For 10 crystals that contain thallium I have computed the Poisson's ratio, bulk modulus and shear modulus with MACE-MPA-0, using MACE. The results are collected in the table below.

```
crystal      structure  Poisson's ratio  bulk modulus (GPa)  shear modulus (GPa)
Tl3AsSe2S           Cm           0.3521               10.33                  3.4
Tl3AsSeS2           Cm           0.3460               11.24                  3.9
Cs2TlMoF6        Fm-3m           0.3548               25.59                  8.2
Li2TlCuO2         I4mm           0.3894               53.61                 12.8
La2TlCdAg4      P4/mmm           0.3856               53.50                 13.2
ZnTl2SnS4         C2/m           0.2668               24.36                 13.4
GdTlTeSe           R3m           0.2494               29.80                 17.9
YTl3        Cu3Au type           0.3046               48.24                 21.7
ScTlCu2O4        P-6m2           0.3891              114.61                 27.4
ScTlCu2O4        P-3m1           0.3877              114.37                 27.8
```

Looking down the table, I see that the crystals with a higher Poisson's ratio mostly show a higher bulk modulus too. Consider Tl3AsSe2S and GdTlTeSe. The Poisson's ratio is 0.3521 for Tl3AsSe2S and 0.2494 for GdTlTeSe, so Tl3AsSe2S has the higher Poisson's ratio. Its bulk modulus, however, is lower: 10.33 GPa, as against 29.80 GPa. Among the crystals that contain copper, of which there are 3, the Poisson's ratio averages 0.3887, while among the rest it averages 0.3228.